# Computed gap between filled and empty levels and maximum shift of a host atom of selenium vacancies

The gap between filled and empty levels and maximum shift of a host atom of 7 selenium vacancies were determined by r2SCAN+D3(BJ) calculations in the unnamed plane-wave code and are presented below.

```
crystal       crystal structure                                                defect  gap between filled and empty levels (eV)  max. shift of a host atom (Å)
Hf4TiSe10                 P-3m1            Se vacancy (site 5 of 5), cell of 44 atoms                                      0.00                          0.329
Zr2TiSe4S2                 P3m1            Se vacancy (site 4 of 4), cell of 35 atoms                                      0.00                          0.025
TeSe                         P2  Se vacancy (next to 1 Se and 1 Te), cell of 23 atoms                                      0.00                          0.273
WMo3Se8                   P-6m2            Se vacancy (site 4 of 4), cell of 47 atoms                                      0.31                          0.052
Mo4Se5S3                     Cm            Se vacancy (site 2 of 5), cell of 23 atoms                                      0.33                          0.088
Bi2Sb2Te3Se3                R3m            Se vacancy (site 2 of 3), cell of 29 atoms                                      0.38                          0.594
W2Se3S                     P3m1            Se vacancy (site 1 of 3), cell of 23 atoms                                      0.68                          0.093
```

Within this table, no clear relation between the gap between filled and empty levels and the maximum shift of a host atom is apparent.